**The volume per atom, band gap and density of crystals that contain indium from calculation**

We calculated the volume per atom, band gap and density of 8 crystals that contain indium with r2SCAN, using VASP 6.6.1, and collected the results in the table below.

| crystal | volume per atom (Å³) | band gap (eV) | density (g/cm³) |
|---|---|---|---|
| In4Cu7Pd (P-3m1) | 15.0 | 0.000 | 9.3 |
| InBi (P2/m) | 30.1 | 0.000 | 8.9 |
| LaInPd2 (P6_3/mmc) | 22.1 | 0.000 | 8.8 |
| AlGa3In2N6 (P3m1) | 12.6 | 0.893 | 6.0 |
| GaIn4As5 (I-4) | 27.2 | 0.208 | 5.5 |
| Al2Ga3InAs6 (Cm) | 23.7 | 0.987 | 4.8 |
| In2B2AsP3 (R3m) | 18.8 | 0.000 | 4.6 |
| Al5InAs6 (Pm) | 23.7 | 1.647 | 4.1 |

- The volume per atom ranged from 12.6 Å³ for AlGa3In2N6 to 30.1 Å³ for InBi.
- No clear relation between the density and the volume per atom was found in this table.
- The density of each crystal equals its mean atomic mass over its volume per atom. For masses in u and volumes in Å³, a factor of 1.6605 converts the result to g/cm³.
- A close match in density between InBi (8.9 g/cm³) and LaInPd2 (8.8 g/cm³) was not reflected in the volume per atom, which was 30.1 Å³ and 22.1 Å³, respectively.